The work function and density of states near the Fermi level given here for 9 single layers are calculated values (PW91, GPAW). All crystal structures were relaxed beforehand with PBE.

```
crystal	work function (eV)	DOS within 0.2 eV of the Fermi level (states/eV per atom)
TaWS4	5.910	0.39
TiReS4	5.886	0.29
LuNbSe4	5.729	0.16
ScNb2InSe4S4	5.622	0.19
Hf2VSe6	5.568	0.53
ZrSnTe4	5.307	0.35
TaWSe4	5.298	0.51
ReMoS4	4.543	0.56
ReWS4	4.346	0.54
```

A larger work function is mostly accompanied by a lower density of states near the Fermi level in this table. Although the work function of TaWS4 (5.910 eV) is larger than that of ScNb2InSe4S4 (5.622 eV), the density of states near the Fermi level of TaWS4 (0.39 states/eV per atom) is higher than that of ScNb2InSe4S4 (0.19 states/eV per atom).

TaWS4 has the largest work function of all entries, 5.910 eV, while ReWS4 has the smallest work function, 4.346 eV. Grouping the table by whether the crystals contain rhenium gives a mean work function of 4.925 eV for those 3 crystals and 5.572 eV for the others. With work function values of 5.622 eV and 5.568 eV, ScNb2InSe4S4 and Hf2VSe6 are nearly identical in this respect, yet their density of states near the Fermi level values, 0.19 states/eV per atom and 0.53 states/eV per atom, differ clearly.